We start from a table of 6 crystals of space group P6_3/mmc that contain carbon. The columns give the density of states near the Fermi level and lattice parameter a, which were obtained from SCAN calculations run in VASP 6.6.1.

```
crystal	DOS within 0.2 eV of the Fermi level (states/eV per atom)	a (Å)
TiC	0.103	3.6037
Zr2CS	0.194	3.4218
TaC	0.393	3.6877
ZrC	0.081	3.8819
Hf2SnC	0.349	3.3104
Nb2SnC	0.400	3.2596
```

Reading down the lattice parameter a column, ZrC has the largest value at 3.8819 Å, and Nb2SnC has the smallest at 3.2596 Å. Here the two properties run against each other: where the lattice parameter a is larger, the density of states near the Fermi level is usually lower. A departure from this is found for TaC and Zr2CS. Although the lattice parameter a of TaC is larger (3.6877 Å versus 3.4218 Å), its density of states near the Fermi level is higher (0.393 states/eV per atom versus 0.194 states/eV per atom).